**Point defects in crystals that contain silicon compared by change in volume per atom and distance to the site's neighbours**

Here we turn to 12 point defects in crystals that contain silicon. Their change in volume per atom and distance to the site's neighbours, as calculated with SevenNet-l3i5+D3(BJ) in SevenNet, are listed in the table that follows.

| crystal | crystal structure | defect | change in volume (%) | mean distance to neighbours (Å) |
|---|---|---|---|---|
| Si7SnC8 | Cm | 7.14% Bi | 3.943 | 2.19 |
| SiC | P6_3mc | P-doped, cell of 32 atoms | 3.556 | 2.17 |
| Ti2SiGeO8 | Immm | Er-doped, cell of 36 atoms | 3.401 | 2.14 |
| Si5GeN8 | Pm | S-doped, cell of 42 atoms | 2.322 | 2.12 |
| Si3Ge3N8 | P-6 | Al-doped, cell of 28 atoms | 2.135 | 1.85 |
| CdCu2SiSe4 | I-4 | Bi-doped, cell of 32 atoms | 1.583 | 2.81 |
| Si3GeSn4 | Pmm2 | 16.7% As | 1.504 | 2.59 |
| Co4Si3Ge | R3 | Cu-doped, cell of 32 atoms | 0.896 | 2.57 |
| SiO2 | P3_121 | N-doped, cell of 27 atoms | 0.508 | 1.74 |
| SrSiO3 | cubic perovskite | Bi-doped, cell of 40 atoms | 0.449 | 2.56 |
| SiSe2 | Ibam | 8.33% Al, +1% biaxial strain in the (100) plane | -1.908 | 2.42 |
| SiC2N4 | Pn-3m | Ga-doped, cell of 56 atoms | -9.400 | 1.70 |

Of the crystals in the table, Bi-doped CdCu2SiSe4 has the largest distance to the site's neighbours, 2.81 Å, and Ga-doped SiC2N4 the smallest, 1.70 Å. For these crystals, knowing the change in volume per atom tells us little about the distance to the site's neighbours, since the two are not clearly related here. The 3 crystals that contain nitrogen have a mean distance to the site's neighbours of 1.89 Å, while the remaining ones average 2.35 Å.